## Ionisation energy and band gap in films that contain fluorine

For 6 films that contain fluorine, the ionisation energy and band gap given below were calculated with PBEsol using SIESTA 5.4.2. Structural relaxation preceded the calculations and was done with r2SCAN.

| crystal | crystal structure | film | ionisation energy (eV) | band gap (eV) |
|---|---|---|---|---|
| YOF(100) | P4/nmm | 5.7 Å | 4.46 | 3.90 |
| Cs2PtH3F3(110) | Fmm2 | 12.4 Å | 5.21 | 2.34 |
| BaNiF4(010) | Cmc2_1 | 14.4 Å | 5.55 | 0.55 |
| BaZnF4(010) | Cmc2_1 | 14.6 Å | 7.15 | 4.89 |
| K2NaAlF6(110) | Fm-3m | 11.5 Å | 7.33 | 5.80 |
| KAsF6(11-20) | R-3 | 11.1 Å | 9.26 | 5.29 |

Ionisation energy and band gap tend to rise together, a higher ionisation energy mostly going with a larger band gap. The tendency does not hold for BaNiF4(010) and YOF(100): the ionisation energy of BaNiF4(010) is higher (5.55 eV against 4.46 eV), while its band gap is smaller (0.55 eV against 3.90 eV). The highest ionisation energy, 9.26 eV, belongs to KAsF6(11-20), the lowest, 4.46 eV, to YOF(100).